## Table of point defects in crystals that contain silicon with their maximum shift of a host atom and defect formation energy

For 11 point defects in crystals that contain silicon, the table gives maximum shift of a host atom and defect formation energy. Everything in it was computed with PET-OMat-S in UPET.

```
crystal     crystal structure                                                                      defect  max. shift of a host atom (Å)  defect formation energy (eV)
SiGe4Sn3                P-43m                                         Si-on-Sn antisite, cell of 32 atoms                           0.19                          0.14
SrAuSi3                  I4mm  N interstitial, +0.75% biaxial strain in the (001) plane, cell of 26 atoms                           0.42                         -0.13
Ge2SiN4                    Pm                                  Ge vacancy (site 4 of 4), cell of 27 atoms                           0.23                          8.69
TiTa3Si8                 C222                                            H interstitial, cell of 25 atoms                           0.16                          1.15
ZrHfCu2Si4               P4mm                                            N interstitial, cell of 33 atoms                           0.23                          0.17
BeSiAs2                 I-42d                                         Si-on-Be antisite, cell of 32 atoms                           0.13                          2.19
Si5Ge                   P-3m1                                           Cu interstitial, cell of 49 atoms                           0.07                          1.59
Si2GeN4                P2_1/m                                   N vacancy (site 4 of 4), cell of 27 atoms                           0.20                          4.02
Si3Ge                    P3m1                                  Si vacancy (site 2 of 9), cell of 47 atoms                           0.21                          2.59
LaIrSi3                  I4mm                                         Ir-on-La antisite, cell of 25 atoms                           0.13                          4.41
Mg2SiO4                  Imma                                           Li interstitial, cell of 29 atoms                           0.12                          1.46
```

There's no clear trend linking the defect formation energy to the maximum shift of a host atom among these crystals. At the top end for maximum shift of a host atom is the N interstitial in SrAuSi3 with 0.42 Å. At the bottom is the Cu interstitial in Si5Ge with 0.07 Å. Note on the defects: they are neutral, and the reference for added or removed atoms is the pure elements.